Table of outward shift of the neighbours, defect formation energy and maximum shift of a host atom: molybdenum vacancies in crystals that contain selenium

Calculations with rev-vdW-DF2 in VASP 6.6.1 give the outward shift of the neighbours, defect formation energy and maximum shift of a host atom of the 19 molybdenum vacancies in crystals that contain selenium collected in the table.

| crystal | crystal structure | defect | mean outward shift of neighbours (Å) | defect formation energy (eV) | max. shift of a host atom (Å) |
|---|---|---|---|---|---|
| Mo4SeS7 | P3m1 | Mo vacancy (site 4 of 4), cell of 35 atoms | 0.054 | 6.7 | 0.08 |
| WMoTe2Se2 | P3m1 | Mo vacancy (next to 6 Se), cell of 35 atoms | 0.041 | 5.0 | 0.12 |
| Mo4Te2SeS5 | P3m1 | Mo vacancy (site 4 of 4), cell of 35 atoms | 0.028 | 5.4 | 0.15 |
| Mo2TeSe2S | P3m1 | Mo vacancy (next to 3 S and 3 Se), cell of 23 atoms | 0.009 | 5.5 | 0.13 |
| NbMo3Se8 | P-6m2 | Mo vacancy (site 1 of 2), cell of 35 atoms | 0.007 | 5.3 | 0.06 |
| TaMoSe4 | P-6m2 | Mo vacancy, cell of 23 atoms | −0.004 | 5.0 | 0.03 |
| W2Mo2Se7S | P3m1 | Mo vacancy (next to 6 Se), cell of 35 atoms | −0.024 | 5.2 | 0.03 |
| Mo4Se7S | P3m1 | Mo vacancy (site 2 of 4), cell of 35 atoms | −0.026 | 5.2 | 0.03 |
| NbWMo2Se8 | Pmm2 | Mo vacancy (site 1 of 2), cell of 23 atoms | −0.032 | 5.1 | 0.05 |
| WMoSe2S2 | P3m1 | Mo vacancy, cell of 23 atoms | −0.034 | 5.6 | 0.11 |
| Mo2TeSeS2 | P3m1 | Mo vacancy (next to 3 S and 3 Te), cell of 23 atoms | −0.053 | 3.8 | 0.16 |
| WMoSe4 | P-6m2 | Mo vacancy, cell of 23 atoms | −0.056 | 5.1 | 0.06 |
| MoSe2 | P6_3/mmc | Mo vacancy, cell of 23 atoms | −0.056 | 5.1 | 0.06 |
| Mo2Se3S | Imm2 | Mo vacancy (next to 2 S and 4 Se), cell of 23 atoms | −0.056 | 5.6 | 0.16 |
| W2Mo2TeSe7 | Pm | Mo vacancy (next to 5 Se and 1 Te), cell of 23 atoms | −0.070 | 4.8 | 0.34 |
| MoTeSe | Cm | Mo vacancy (next to 1 Se and 5 Te), cell of 23 atoms | −0.082 | 3.0 | 0.32 |
| Mo2Te3Se | P3m1 | Mo vacancy (next to 6 Te), cell of 23 atoms | −0.086 | 2.9 | 0.10 |
| Mo4Te6SeS | P3m1 | Mo vacancy (site 2 of 4), cell of 35 atoms | −0.088 | 3.2 | 0.11 |
| WMo3Te6Se2 | P3m1 | Mo vacancy (site 1 of 3), cell of 35 atoms | −0.088 | 3.3 | 0.11 |

On the whole, the defect formation energy is higher where the outward shift of the neighbours is larger, though the tendency is not without exceptions. An exception is the Mo vacancy in WMoTe2Se2: its outward shift of the neighbours is larger than that of the Mo vacancy in Mo2Se3S (0.041 Å against −0.056 Å), yet its defect formation energy is lower (5.0 eV against 5.6 eV).

Each defect is taken to be neutral, and its energy is calculated for atoms exchanged with the pure elements.